Table of work function and surface energy for films with (100) faces

This table contains calculated work function and surface energy for 15 films with (100) faces. Method: PBE. Code: unnamed code.

```
crystal,crystal structure,film,work function (eV),surface energy (J/m²)
TaWO4(100),P-42_1m,9.9 Å,4.882,1.1
CuAuSn4Bi4(100),C2,9.9 Å,3.812,0.3
TaWN2(100),Imm2,4.4 Å,4.198,2.5
Y2BiO2(100),I4/mmm,9.7 Å,2.934,0.9
VTeO(100),Cmmm,9.6 Å,5.025,0.2
SrZrGa2Ag2(100),Imm2,8.6 Å,3.449,1.1
W2MoSi6(100),Fmmm,9.1 Å,4.314,2.2
VWMoSi6(100),Fmm2,6.8 Å,4.207,2.2
Ni3IrSi2Ge2(100),I4mm,11.6 Å,4.744,1.0
Hf4CdPd(100),C2/m,17.8 Å,3.930,2.6
NiPt(100),C2/m,4.4 Å,5.341,1.7
IrO2(100),rutile,4.5 Å,5.993,1.8
RuWO4(100),Cmmm,13.6 Å,5.628,1.2
Ru2SiGe(100),P2_1,19.2 Å,4.588,1.8
NiPdSiGe(100),Pmn2_1,10.0 Å,4.577,1.2
```

IrO2(100) has the largest work function in the table, 5.993 eV. The smallest is that of Y2BiO2(100), 2.934 eV. No trend linking work function to surface energy is evident in the data.